## Values of maximum shift of a host atom, outward shift of the neighbours, maximum atomic spin moment and gap between filled and empty levels in point defects in crystals that contain manganese

All values in the table were calculated with r2SCAN using VASP. They cover the maximum shift of a host atom, outward shift of the neighbours, maximum atomic spin moment and gap between filled and empty levels of 9 point defects in crystals that contain manganese.

\begin{tabular}{lrrrrrr}
\hline
crystal & crystal structure & defect & max. shift of a host atom (Å) & mean outward shift of neighbours (Å) & max. spin moment of an atom (μB) & gap between filled and empty levels (eV) \\
\hline
MgMnO2 & C2/m & Mn-on-Mg antisite, cell of 32 atoms & 0.06 & 0.06 & 4.484 & 2.07 \\
MnO & R-3m & O vacancy, cell of 27 atoms & 0.06 & -0.06 & 4.449 & 1.34 \\
MnWO4 & P2/c & O vacancy (next to 1 Mn and 2 W), cell of 23 atoms & 0.14 & 0.01 & 4.475 & 0.92 \\
MgMnO3 & R-3 & Mg vacancy, cell of 39 atoms & 0.16 & 0.09 & 2.802 & 0.15 \\
KMnBi & P4/nmm & Bi-on-Mn antisite, cell of 24 atoms & 0.29 & 0.29 & 4.287 & 0.00 \\
MnRh2O4 & spinel & Mn vacancy, cell of 27 atoms & 0.15 & 0.15 & 4.383 & 0.00 \\
ZrMnF6 & Fm-3m & Mn vacancy, cell of 31 atoms & 0.12 & 0.10 & 4.067 & 0.00 \\
MnO2 & P4\_2nm & Mn vacancy, cell of 35 atoms & 0.18 & 0.11 & 2.687 & 0.00 \\
LiMn2InTe4 & I-42m & Mn vacancy, cell of 31 atoms & 0.12 & -0.06 & 4.352 & 0.00 \\
\hline
\end{tabular}

A larger maximum atomic spin moment mostly goes with a larger gap between filled and empty levels. The Mn vacancy in MnRh2O4 has a larger maximum atomic spin moment than the Mg vacancy in MgMnO3, 4.383 μB against 2.802 μB, but a smaller gap between filled and empty levels, 0.00 eV against 0.15 eV. This runs against the trend. In the table, the Mn vacancy in MnO2 has the smallest maximum atomic spin moment, 2.687 μB, and the Mn-on-Mg antisite in MgMnO2 the largest, 4.484 μB.